For 11 films with (100) faces that contain germanium, the surface energy and work function were calculated with PBE using the unnamed plane-wave code, and the results are collected in the table below.

| crystal | crystal structure | film | surface energy (J/m²) | work function (eV) |
|---|---|---|---|---|
| NiPdGe2(100) | Pmn2_1 | 3.6 Å | 0.990 | 4.82 |
| Mo2SiGe(100) | P2_1 | 9.9 Å | 1.814 | 4.26 |
| ZrTiSi3Ge(100) | C2 | 10.9 Å | 1.500 | 4.00 |
| LaSiGe(100) | I-4m2 | 8.6 Å | 0.894 | 3.14 |
| W3Si4Ge2(100) | C2/m | 12.0 Å | 2.072 | 4.49 |
| Si2Ge3Sn6Pb(100) | C2 | 13.3 Å | 0.707 | 4.45 |
| PdPtGe2(100) | Pmn2_1 | 7.4 Å | 1.106 | 4.59 |
| CoIrSiGe(100) | P2_1 | 4.7 Å | 1.147 | 4.64 |
| Ni3IrSi2Ge2(100) | I4mm | 4.6 Å | 0.952 | 4.85 |
| LaIrGe3(100) | I4mm | 11.2 Å | 0.935 | 3.96 |
| NiGe(100) | Pnma | 8.1 Å | 1.690 | 4.61 |

Knowing the work function of a crystal in this table tells us little about its surface energy. W3Si4Ge2(100) and Si2Ge3Sn6Pb(100) have nearly the same work function (4.49 eV and 4.45 eV), but clearly different values of surface energy: 2.072 J/m² and 0.707 J/m². At the top of the range for work function is Ni3IrSi2Ge2(100), with 4.85 eV. At the bottom is LaSiGe(100), with 3.14 eV.